# Films with (11-20) faces that contain tin: ionisation energy and band gap

Using the unnamed code with r2SCAN, we computed the ionisation energy and band gap of 18 films with (11-20) faces that contain tin. The table summarizes the results.

```
crystal           crystal structure                    film  ionisation energy (eV)  band gap (eV)
CdSnO3(11-20)                   R-3                   8.2 Å                   7.068          1.707
CaSnO3(11-20)                   R-3                  11.0 Å                   6.531          2.903
Si3Sn(11-20)                   P3m1         4.0 Å, H-capped                   5.662          3.009
SnPb3O6(11-20)                  R-3                   5.9 Å                   5.263          1.552
Sn2SeS(11-20)                  R-3m                   4.2 Å                   5.053          1.514
GeSn3C2(11-20)                 P3m1                   3.8 Å                   4.925          0.822
ZnSnSbAs(11-20)                 R3m                   8.5 Å                   4.888          0.468
Si2GeSn(11-20)                  R3m         6.1 Å, H-capped                   4.880          1.639
SnPbSe2(11-20)                 R-3m                   4.3 Å                   4.827          1.523
Ge3Sn(11-20)                   P3m1         8.3 Å, H-capped                   4.761          1.384
SnGeSiC(11-20)                  R3m                   7.5 Å                   4.719          0.337
Ge2Sn3C(11-20)                 P3m1                   4.1 Å                   4.701          0.595
GeSn5C4(11-20)                  R3m                   7.5 Å                   4.698          0.534
SnPbTeS(11-20)                  R3m                   8.8 Å                   4.622          1.139
Si3GeSnC3(11-20)               P3m1                   8.3 Å                   4.612          0.350
Li2SnN2(11-20)                P-3m1                   9.8 Å                   4.495          1.096
Al8SiSnC4(11-20)                  –  7 Å, Sn at the surface                   4.262          0.252
NaSnP(11-20)                 P6_3mc                   9.8 Å                   3.873          0.343
```

In this set, the ionisation energy is highest for CdSnO3(11-20) (7.068 eV) and lowest for NaSnP(11-20) (3.873 eV). On the whole, entries whose ionisation energy is higher also show a larger band gap. ZnSnSbAs(11-20) runs against this trend: its ionisation energy is higher than that of SnPbTeS(11-20) (4.888 eV against 4.622 eV), yet its band gap, at 0.468 eV, is smaller than the 1.139 eV of SnPbTeS(11-20). For ZnSnSbAs(11-20) and Si2GeSn(11-20), the ionisation energy barely differs (4.888 eV, 4.880 eV), while the band gap does (0.468 eV, 1.639 eV).